The effective hole mass, effective electron mass and band gap of 9 crystals of space group R3m that contain phosphorus were calculated with PBE in CP2K and are gathered in the table that follows. Before these calculations, each structure was relaxed with PBEsol. Mean atomic masses are listed for reference. They follow from the formulas rather than from the calculations. Calculated band gaps from PBE usually come out smaller than the measured values.

```
crystal     hole mass (mₑ)  electron mass (mₑ)  mean atomic mass (u)  band gap (eV)
GaIn6P7               0.14                 0.1                    70          0.513
Al8Sb3AsP4            0.24                 0.3                    49          0.577
Ga4In3P7              0.21                 0.1                    60          0.781
Al8SbAs3P4            0.27                 0.3                    43          0.850
Al4InP5               0.39                 0.3                    38          1.180
Ga5AsP4               0.20                 0.2                    55          1.305
Al5As4P               0.28                 0.3                    47          1.411
Al2Ga3P5              0.26                 0.4                    42          1.573
AlGa4P5               0.23                 0.4                    46          1.614
```

At 0.39 mₑ, the effective hole mass of Al4InP5 is the largest listed, whereas that of GaIn6P7, at 0.14 mₑ, is the smallest. As a rule, though with exceptions, a crystal whose effective hole mass is larger has a lower mean atomic mass. Among the crystals that break the pattern are Al5As4P and Al2Ga3P5, where a larger effective hole mass for Al5As4P (0.28 mₑ against 0.26 mₑ) goes with a higher mean atomic mass (47 u against 42 u). Taking only the 6 crystals that contain aluminium, the effective hole mass averages 0.28 mₑ, whereas the others average 0.18 mₑ.